Volume per atom, density and formation energy of crystals of space group P4/nmm

For 15 crystals of space group P4/nmm we have calculated the volume per atom, density and formation energy with PBEsol, using GPAW 26.7.0, and the results are collected in the following table. One column stands apart: the mean atomic mass is fixed by the formula and is not a result of the calculations.

| crystal | volume per atom (Å³) | density (g/cm³) | mean atomic mass (u) | formation energy (eV/atom) |
|---|---|---|---|---|
| BaIF | 28.058 | 5.6 | 94.4 | -3.009 |
| BaMgAsCl | 28.748 | 3.9 | 68.0 | -1.303 |
| ZnSnO2 | 16.513 | 5.4 | 54.0 | -1.198 |
| CsNaS | 29.292 | 3.6 | 62.7 | -1.116 |
| ZnPbPF | 17.728 | 7.6 | 80.6 | -0.902 |
| ZrSiTe | 20.610 | 6.6 | 82.3 | -0.891 |
| RbCaAs | 34.130 | 3.3 | 66.8 | -0.844 |
| LaAuSb2 | 25.301 | 9.5 | 144.8 | -0.813 |
| CoNiSi4 | 12.745 | 5.0 | 38.3 | -0.538 |
| LiAuSb | 21.959 | 8.2 | 108.6 | -0.192 |
| Hf2Cu3 | 15.406 | 11.8 | 109.5 | -0.155 |
| CaCd3Si | 22.370 | 6.0 | 81.1 | -0.152 |
| NaSnSb | 32.154 | 4.5 | 87.8 | -0.128 |
| CsFeSb | 36.239 | 4.7 | 103.5 | -0.046 |
| CuAg | 14.093 | 10.1 | 85.7 | 0.057 |

Of all the crystals in the table, CsFeSb has the largest volume per atom, 36.239 Å³, and CoNiSi4 the smallest, 12.745 Å³. The volume per atom tends to run against the density. Crystals whose density is higher mostly show a smaller volume per atom, though not in every case. The tendency does not hold for LaAuSb2 and CoNiSi4. Here the crystal with the higher density, LaAuSb2 (9.5 g/cm³ against 5.0 g/cm³), has the larger volume per atom: 25.301 Å³ against 12.745 Å³. One might expect LaAuSb2, with its larger volume per atom, to be the less dense crystal. It is the denser one because its mean atomic mass is 144.8 u, against 38.3 u for CoNiSi4, and density is this mass divided by the volume per atom. It is useful to split the table. The 4 crystals that contain antimony average 28.913 Å³ in volume per atom, while the others average 21.790 Å³.